## Calculated Grüneisen parameter, linear thermal expansion coefficient at 300 K and shear modulus for crystals of three elements

The table lists Grüneisen parameter, linear thermal expansion coefficient at 300 K and shear modulus for 8 crystals of three elements. All values were calculated with r2SCAN in VASP 6.6.1.

| crystal | structure | Grüneisen parameter at 300 K | linear thermal expansion at 300 K (×10⁻⁶/K) | shear modulus (GPa) |
|---|---|---|---|---|
| K2PtCl4 | P4/mmm | 1.3 | 39 | 9.15 |
| Mg2TeSe | I-42d | 0.6 | 6 | 15.76 |
| InBiTe2 | R-3m | 2.0 | 25 | 22.79 |
| CaPb3F8 | Pm-3m | 2.2 | 21 | 28.54 |
| NbPtSi | Pnma | 2.2 | 8 | 92.20 |
| AlInO3 | R3c | 1.0 | 5 | 109.44 |
| AlGa3O6 | R3 | 1.4 | 6 | 117.83 |
| Si3GeO8 | Pmmm | 1.2 | 4 | 203.48 |

Look at shear modulus and linear thermal expansion coefficient at 300 K side by side. A higher shear modulus usually comes with a smaller linear thermal expansion coefficient at 300 K. Take CaPb3F8 and Mg2TeSe. CaPb3F8 has the higher shear modulus, 28.54 GPa against 15.76 GPa. But its linear thermal expansion coefficient at 300 K is larger, 21 ×10⁻⁶/K against 6 ×10⁻⁶/K. Compare the two ends. Si3GeO8 shows the highest shear modulus, 203.48 GPa. K2PtCl4 shows the lowest shear modulus, 9.15 GPa.